For 8 point defects in crystals that contain gallium, the maximum atomic spin moment and maximum gap near the Fermi level were computed at the AM05 level with SIESTA. The values are given in the table. Structural relaxation had been performed beforehand with r2SCAN.

| crystal | crystal structure | defect | max. spin moment of an atom (μB) | max. gap near the Fermi level (eV) |
|---|---|---|---|---|
| AlGa3O6 | R3 | Zn-doped, cell of 40 atoms | 0.098 | 3.2 |
| ZnAlGaO4 | Imma | Li-doped, cell of 28 atoms | 0.136 | 3.6 |
| GaTeCl | – | Sn-doped, sheet, cell of 36 atoms | 0.273 | 1.2 |
| Al2GaInN4 | P-42m | Ga vacancy, cell of 31 atoms | 0.521 | 1.5 |
| GaCuSe2 | I-42d | 25% Mo | 0.732 | 0.3 |
| Ga2O3 | C2/m | Ga vacancy (4-fold site), cell of 29 atoms | 0.788 | 2.0 |
| LiGa2AgTe4 | I-4 | Mn-doped, cell of 32 atoms | 4.062 | 0.9 |
| Ti2GaCuO6 | R3 | Mn-doped, cell of 40 atoms | 4.261 | 1.0 |

Crystals with a larger maximum atomic spin moment mostly showed a smaller maximum gap near the Fermi level. Against this tendency, the maximum atomic spin moment of the Ga vacancy in Ga2O3 (0.788 μB) exceeded that of Sn-doped GaTeCl (0.273 μB), while the maximum gap near the Fermi level of the Ga vacancy in Ga2O3, at 2.0 eV, was larger than that of Sn-doped GaTeCl, at 1.2 eV. The trend was likewise not followed by Mn-doped Ti2GaCuO6 relative to GaCuSe2 with 25% Mo. The maximum atomic spin moment was 4.261 μB for Mn-doped Ti2GaCuO6 and 0.732 μB for GaCuSe2 with 25% Mo, while the maximum gap near the Fermi level was 1.0 eV for Mn-doped Ti2GaCuO6 and 0.3 eV for GaCuSe2 with 25% Mo, so a larger maximum atomic spin moment was paired with a maximum gap near the Fermi level that was larger.